Calculated substitution energy and density of states near the Fermi level of nickel-doped crystals

The following table brings together 15 nickel-doped crystals, with substitution energy and density of states near the Fermi level for each, as calculated with r2SCAN in the unnamed program.

| crystal | crystal structure | defect | substitution energy (eV) | DOS within 0.4 eV of the Fermi level (states/eV per atom) |
|---|---|---|---|---|
| CuSn | NiAs type | Ni-doped, cell of 32 atoms | -0.54 | 0.29 |
| Ti2PdPt9 | P4/mmm | Ni-doped, cell of 24 atoms | 0.48 | 0.74 |
| In3Ag | P6_3/mmc | Ni-doped, cell of 24 atoms | 0.31 | 0.41 |
| Sb | R-3m | Ni-doped, cell of 32 atoms | 1.27 | 0.31 |
| Fe3Ge | Fm-3m | Ni-doped, cell of 32 atoms | -0.69 | 0.70 |
| TiTaSi4 | F222 | Ni-doped, cell of 36 atoms | 0.69 | 0.32 |
| TiAlCu2 | Heusler | Ni-doped, cell of 32 atoms | -0.72 | 0.39 |
| NbAlCo2 | Heusler | Ni-doped, cell of 32 atoms | -0.05 | 0.21 |
| Pt2Si3 | P6_3/mmc | Ni-doped, cell of 40 atoms | 0.46 | 0.26 |
| Ir3W | P6_3/mmc | Ni-doped, cell of 24 atoms | 0.57 | 0.57 |
| NbAl3 | I4/mmm | Ni-doped, cell of 36 atoms | 1.28 | 0.34 |
| CoTe2 | Pnnm | Ni-doped, cell of 24 atoms | -0.16 | 0.74 |
| GaFe3 | Fm-3m | Ni-doped, cell of 32 atoms | 0.33 | 0.79 |
| Fe2Co3Ge | P-3m1 | Ni-doped, cell of 36 atoms | 0.63 | 0.36 |
| WN | WC type | Ni-doped, cell of 36 atoms | -1.41 | 0.43 |

Knowing the density of states near the Fermi level of a crystal here says little about its substitution energy, as the two do not follow each other in any clear way. Among the 3 entries that contain iron, the mean density of states near the Fermi level is 0.62 states/eV per atom, while for the others it is 0.42 states/eV per atom. Ni-doped NbAlCo2 has the lowest density of states near the Fermi level in the table (0.21 states/eV per atom), and Ni-doped GaFe3 the highest (0.79 states/eV per atom). Each defect is neutral, and its energy is given for atoms traded with the pure elements.